For 10 crystals that contain nitrogen, the band gap, density and volume per atom were calculated with LAK, using VASP 6.6.1. The results are gathered in the table below. We should keep in mind that the mean atomic mass is taken from the formula. It is not a calculated result.

| crystal | structure | band gap (eV) | density (g/cm³) | mean atomic mass (u) | volume per atom (Å³) |
|---|---|---|---|---|---|
| Ca2NCl | R-3m | 2.85 | 2.8 | 32.40 | 19.23 |
| AlBPN | Pmc2_1 | 1.54 | 2.9 | 20.69 | 11.68 |
| BC2N | Pmm2 | 2.39 | 3.4 | 12.21 | 5.96 |
| AlGaPN | P3m1 | 0.22 | 3.8 | 35.42 | 15.51 |
| YAl2Ga2InN6 | C2 | 2.09 | 5.1 | 40.10 | 12.98 |
| Ti3MoN4 | P-6m2 | 0.00 | 6.1 | 36.95 | 10.05 |
| TaNbN2 | P-6m2 | 0.00 | 11.2 | 75.47 | 11.24 |
| HfWN2 | P-6 | 0.00 | 13.8 | 97.59 | 11.77 |
| Ta3CN2 | R32 | 0.00 | 14.3 | 97.15 | 11.28 |
| W4MoN5 | P-6m2 | 0.00 | 14.4 | 90.13 | 10.36 |

The density and the band gap tend to move in opposite directions: where the density is higher, the band gap is mostly smaller. The tendency is not without exceptions. Compare BC2N with AlBPN: the density of BC2N, 3.4 g/cm³, is higher than the 2.9 g/cm³ of AlBPN, and yet the band gap of BC2N, 2.39 eV, is larger than that of AlBPN, 1.54 eV. It should be kept in mind that these calculations say nothing about whether every crystal here can be made. Some are known only as calculated structures.